### Crystals of three elements: calculated effective electron mass and density

The following table gathers calculated values of the effective electron mass and density for 14 crystals of three elements. All of them come from rev-vdW-DF2 calculations carried out in VASP.

<table>
<tr><th>crystal</th><th>structure</th><th>electron mass (mₑ)</th><th>density (g/cm³)</th></tr>
<tr><td>W4Se7S</td><td>Cm</td><td>0.518</td><td>8.982</td></tr>
<tr><td>CdPbO2</td><td>P4/nmm</td><td>0.512</td><td>8.431</td></tr>
<tr><td>BiBrO</td><td>P4/nmm</td><td>0.396</td><td>7.965</td></tr>
<tr><td>HfSnO3</td><td>R-3</td><td>0.976</td><td>6.649</td></tr>
<tr><td>MgSn3O4</td><td>Cm</td><td>0.393</td><td>5.803</td></tr>
<tr><td>LuSBr</td><td>Pmmn</td><td>0.600</td><td>5.776</td></tr>
<tr><td>SbSeI</td><td>Pnma</td><td>0.257</td><td>5.732</td></tr>
<tr><td>Sn2Se3S</td><td>Pc</td><td>0.296</td><td>5.499</td></tr>
<tr><td>ZnCdBr4</td><td>P2/m</td><td>0.250</td><td>5.050</td></tr>
<tr><td>HfTiS4</td><td>P3m1</td><td>0.960</td><td>4.714</td></tr>
<tr><td>ZnSnSe2</td><td>P-6m2</td><td>0.488</td><td>4.636</td></tr>
<tr><td>Sn2S3O12</td><td>R-3</td><td>1.684</td><td>3.656</td></tr>
<tr><td>GaB3N4</td><td>C2/m</td><td>0.710</td><td>3.270</td></tr>
<tr><td>SiGeS4</td><td>I4_1/a</td><td>0.337</td><td>2.947</td></tr>
</table>

In this set, no crystal exceeds Sn2S3O12 in effective electron mass (1.684 mₑ), and none falls below ZnCdBr4 (0.250 mₑ). The density does not follow the effective electron mass in any recognisable way across this set.